I calculated the volume per atom, lattice parameter c and density of 7 crystals of space group R-3m that contain selenium with MS2, using GPAW 26.7.0, and the table lists the results.

\begin{tabular}{lrrr}
\hline
crystal & volume per atom (Å³) & c (Å) & density (g/cm³) \\
\hline
KLaSe2 & 32.1 & 22.7853 & 4.3 \\
RbLaSe2 & 34.0 & 23.8248 & 4.7 \\
NaLaSe2 & 28.2 & 20.6332 & 4.7 \\
Ge2TeSe & 23.5 & 19.7946 & 6.2 \\
SnPbSe2 & 27.6 & 20.9492 & 7.3 \\
Pb2SeS & 27.4 & 20.8873 & 8.0 \\
Pb2TeSe & 30.9 & 21.7299 & 8.3 \\
\hline
\end{tabular}

On the whole, the lattice parameter c is larger where the volume per atom is larger. Compare NaLaSe2 and SnPbSe2. Although the volume per atom of NaLaSe2 (28.2 Å³) is larger than that of SnPbSe2 (27.6 Å³), the lattice parameter c of NaLaSe2 (20.6332 Å) is smaller than that of SnPbSe2 (20.9492 Å). In the series NaLaSe2 20.6332 Å, KLaSe2 22.7853 Å, RbLaSe2 23.8248 Å a single element is replaced by the next one down its group each time, and each replacement raises the lattice parameter c. I find the largest lattice parameter c for RbLaSe2 and the smallest for Ge2TeSe, at 23.8248 Å and 19.7946 Å respectively. A mean lattice parameter c of 22.4144 Å for the 3 crystals that contain lanthanum stands against a mean of 20.8403 Å for all others.